## Cadmium vacancies in crystals that contain selenium: maximum shift of a host atom and outward shift of the neighbours

For 14 cadmium vacancies in crystals that contain selenium, maximum shift of a host atom and outward shift of the neighbours were calculated with r2SCAN in the unnamed code and are tabulated below.

| crystal | crystal structure | defect | max. shift of a host atom (Å) | mean outward shift of neighbours (Å) |
|---|---|---|---|---|
| Zn3Cd2Se4S | R3m | Cd vacancy (next to 4 Se), cell of 29 atoms | 0.280 | -0.2 |
| Cd2Hg2Te3Se | R3m | Cd vacancy (next to 4 Te), cell of 31 atoms | 0.296 | -0.2 |
| Zn2CdSe3 | P3m1 | Cd vacancy (site 1 of 2), cell of 47 atoms | 0.249 | -0.2 |
| Cd4HgTe4Se | Imm2 | Cd vacancy (next to 1 Se and 3 Te), cell of 29 atoms | 0.264 | -0.2 |
| Zn2Cd5Se6S | R3m | Cd vacancy (site 5 of 5), cell of 41 atoms | 0.252 | -0.2 |
| ZnCd5Hg2Se8 | Cm | Cd vacancy (site 2 of 5), cell of 31 atoms | 0.218 | -0.2 |
| Zn3Cd4SeS6 | R3m | Cd vacancy (site 2 of 4), cell of 41 atoms | 0.193 | -0.2 |
| MgCd5Se6 | P3m1 | Cd vacancy (site 4 of 5), cell of 47 atoms | 0.272 | -0.2 |
| Cd3Se2S | Cm | Cd vacancy (site 1 of 6), cell of 35 atoms | 0.222 | -0.1 |
| Zn2Cd3Se2S3 | R3m | Cd vacancy (site 1 of 3), cell of 29 atoms | 0.134 | -0.1 |
| ZnCd6Se3S4 | R3m | Cd vacancy (site 4 of 6), cell of 41 atoms | 0.135 | -0.1 |
| Cd6TeSe2S3 | Cm | Cd vacancy (site 6 of 6), cell of 35 atoms | 0.175 | -0.1 |
| MgCd3Se4 | R-3m | Cd vacancy (site 1 of 2), cell of 31 atoms | 0.103 | 0.0 |
| Cd2SeS | P4/mmm | Cd vacancy (next to 2 S and 4 Se), cell of 31 atoms | 0.190 | 0.1 |

Extremes of maximum shift of a host atom: the Cd vacancy in Cd2Hg2Te3Se at 0.296 Å and the Cd vacancy in MgCd3Se4 at 0.103 Å. A larger outward shift of the neighbours tends to go with a smaller maximum shift of a host atom. Compared with the Cd vacancy in Zn2Cd3Se2S3, the Cd vacancy in Cd2SeS has a larger outward shift of the neighbours, 0.1 Å against -0.1 Å, but a larger maximum shift of a host atom, 0.190 Å against 0.134 Å. The mean maximum shift of a host atom is 0.259 Å for the 3 crystals that contain mercury and 0.200 Å for all others.